The table lists minimum direct gap and ionisation energy for 16 single layers. All values were calculated with r2SCAN+rVV10 in VASP. All crystals were relaxed with r2SCAN+D3(BJ) first.

```
crystal     minimum direct gap (eV)  ionisation energy (eV)
As                            1.039                    4.89
La2GeBr2                      0.690                    4.90
B2AsN                         1.526                    5.41
Sb2Se3                        1.031                    5.59
Sb2S3                         1.703                    5.63
Ge3As2P                       1.971                    5.68
SnO                           3.589                    5.82
Nb2SeS3Br4                    1.691                    5.86
HfSe2                         1.815                    5.91
WS2                           1.969                    5.92
AlHO2                         4.999                    5.94
GaSe                          2.641                    6.08
GaS                           3.119                    6.45
MgZnI4                        2.783                    6.56
PbI2                          3.284                    6.65
SnF4                          5.242                   11.21
```

SnF4 has the highest ionisation energy in the table, 11.21 eV. As has the lowest, 4.89 eV. Sorting by minimum direct gap brings out a trend. A larger minimum direct gap generally means a higher ionisation energy. The tendency does not always hold. For SnO, the minimum direct gap is larger than for GaSe (3.589 eV against 2.641 eV), and still its ionisation energy is lower (5.82 eV against 6.08 eV).